I calculated the maximum atomic spin moments of 11 crystals of three elements with HSE06, using the unnamed plane-wave code, and the table lists the results. The structures used here had been relaxed beforehand with PBEsol, not with the method of the calculations themselves. The column of mean atomic mass needs no calculation, since the formula fixes it.

| crystal | structure | max. spin moment of an atom (μB) | mean atomic mass (u) |
|---|---|---|---|
| RuPbO3 | cubic perovskite | 1.09 | 71.25 |
| MgMoF6 | R-3 | 1.29 | 29.28 |
| TiVO3 | R3c | 1.38 | 29.36 |
| Ni3TeO6 | R3 | 1.70 | 39.97 |
| CrCdF6 | R-3 | 1.74 | 34.80 |
| VBe3O4 | Pm-3m | 1.99 | 17.75 |
| Ti3CrN4 | P-6m2 | 2.18 | 31.45 |
| Mn2Co2N | Cmmm | 2.88 | 48.35 |
| FeCo3Si2 | Cm | 3.17 | 48.14 |
| FeSbO3 | P4mm | 3.73 | 45.12 |
| MnGa2O4 | spinel | 4.02 | 36.91 |

Between mean atomic mass and maximum atomic spin moment there is no evident link in these data. I find the largest maximum atomic spin moment for MnGa2O4 and the smallest for RuPbO3, at 4.02 μB and 1.09 μB respectively.